For 8 films that contain boron I computed electron affinity, minimum direct gap and ionisation energy at the PBE level in VASP 6.6.1. The table gives the values. For the structures, I used those obtained earlier by relaxation with PBEsol.

| crystal | crystal structure | film | electron affinity (eV) | minimum direct gap (eV) | ionisation energy (eV) |
|---|---|---|---|---|---|
| TaBO4(110) | I4_1/amd | 13.2 Å | 4.614 | 3.39 | 8.002 |
| InBAsP(11-20) | P3m1 | 7.4 Å | 4.104 | 1.10 | 4.841 |
| In2BAsP2(100) | I-4m2 | 3.8 Å | 4.021 | 0.27 | 4.292 |
| Al2B3AsN6(11-20) | – | 8 Å, As at the surface | 3.233 | 2.62 | 5.853 |
| Al5Ga3B2N10(11-20) | – | 8 Å, B at the surface | 3.063 | 2.22 | 5.281 |
| BN(11-20) | wurtzite | 5.1 Å | 2.633 | 3.92 | 6.556 |
| AlBN2(100) | Pmn2_1 | 7.1 Å | 2.361 | 2.89 | 5.251 |
| ScAl2B3N6(11-20) | – | 8 Å, Sc at the surface | 1.352 | 1.80 | 3.156 |

In most cases I see a higher ionisation energy go along with a larger minimum direct gap. BN(11-20) and TaBO4(110) are an exception. BN(11-20) has the larger minimum direct gap (3.92 eV against 3.39 eV). Yet its ionisation energy is lower, at 6.556 eV against 8.002 eV. The highest ionisation energy in the table belongs to TaBO4(110) (8.002 eV), the lowest to ScAl2B3N6(11-20) (3.156 eV).